Calculated values for crystals that contain tantalum: formation energy, density of states near the Fermi level and Fermi velocity

Here we turn to 10 crystals that contain tantalum. Their formation energy, density of states near the Fermi level and Fermi velocity, as listed in the table, come from calculations with mBEEF performed in VASP. Strictly speaking, the mean atomic mass is not an outcome of the calculations but a consequence of the composition given by the formula.

| crystal | structure | formation energy (eV/atom) | mean atomic mass (u) | DOS within 0.2 eV of the Fermi level (states/eV per atom) | mean Fermi velocity (×10⁵ m/s) |
|---|---|---|---|---|---|
| TaS | NiAs type | -0.59 | 106.50 | 0.567 | 6.49 |
| TaNbW2 | Heusler | -0.08 | 160.38 | 0.616 | 7.68 |
| TaP | WC type | -0.88 | 105.96 | 0.152 | 3.89 |
| TaSn | zinc blende | 1.71 | 149.83 | 1.077 | 3.02 |
| TaPd | P4/nmm | -0.39 | 143.69 | 0.513 | 4.82 |
| TaP | rock salt | -0.30 | 105.96 | 0.641 | 7.69 |
| TaC | zinc blende | -0.09 | 96.48 | 0.328 | 7.47 |
| TaGe | zinc blende | 1.16 | 126.79 | 0.746 | 4.13 |
| TaPt | P4/nmm | -0.66 | 188.01 | 0.451 | 5.44 |
| TiTaW2 | Heusler | -0.02 | 149.12 | 1.103 | 5.54 |

A higher formation energy generally goes along with a higher density of states near the Fermi level in this table. The tendency is not without exceptions. Thus TaC has a higher formation energy than TaS (-0.09 eV/atom against -0.59 eV/atom), yet its density of states near the Fermi level is lower: 0.328 states/eV per atom compared with 0.567 states/eV per atom. Of the crystals listed, TiTaW2 has the highest density of states near the Fermi level, at 1.103 states/eV per atom, and TaP (WC type) the lowest, at 0.152 states/eV per atom.